The table below lists the maximum atomic spin moment and volume per atom of 10 crystals of space group P4/mmm, calculated with LDA in Quantum ESPRESSO 7.5.

| crystal | max. spin moment of an atom (μB) | volume per atom (Å³) |
|---|---|---|
| Mn3FeNi12 | 2.8 | 10.32 |
| Ca2TiMnO6 | 2.2 | 10.50 |
| VMoN2 | 0.0 | 9.05 |
| In2CoNi | 0.5 | 14.18 |
| MnZn2Ni | 2.5 | 11.54 |
| NiPd | 0.8 | 12.26 |
| Mn2CrAlN | 1.0 | 10.25 |
| MnAl2Ni | 1.9 | 11.75 |
| CoPd6Si | 2.1 | 13.53 |
| CoAu6Si | 1.6 | 15.62 |

When volume per atom is compared with maximum atomic spin moment, no clear pattern is found for these crystals.